The formation energy, volume per atom and density of 13 crystals of space group Cmc2_1 that contain nitrogen were calculated with PET-OMAD-S in UPET 0.3.1, and the results are collected in the following table. The mean atomic mass in the table is not a result of the calculations but follows directly from the formula.

```
crystal   formation energy (eV/atom)  mean atomic mass (u)  volume per atom (Å³)  density (g/cm³)
ZrHf2AlN                      −1.056                    98                 16.61              9.8
In3P2N                        −0.092                    70                 21.55              5.4
WMo2N3                        −0.552                    70                  9.84             11.7
Ga3AsN2                       −0.351                    52                 14.34              6.0
AlIn2N3                       −0.502                    50                 13.59              6.1
Ga3P2N                        −0.383                    48                 16.62              4.7
AlGa2N3                       −0.905                    35                 11.07              5.2
LiGe2N3                       −0.470                    32                 11.07              4.9
ScAl2N3                       −1.570                    23                 11.48              3.4
Al3PN2                        −1.061                    23                 13.00              3.0
B3P2N                         −0.487                    18                  9.42              3.2
LiSi2N3                       −1.284                    18                  9.74              3.0
AlB2N3                        −1.258                    15                  7.17              3.5
```

As a rule, though not without exceptions, a larger volume per atom goes together with a higher mean atomic mass in this table. Al3PN2 and WMo2N3 go against this tendency. Al3PN2 has the larger volume per atom (13.00 Å³ against 9.84 Å³), yet its mean atomic mass is lower: 23 u against 70 u. Taking the 4 crystals that contain phosphorus as one group, we find a mean volume per atom of 15.15 Å³, and for all other crystals 11.66 Å³.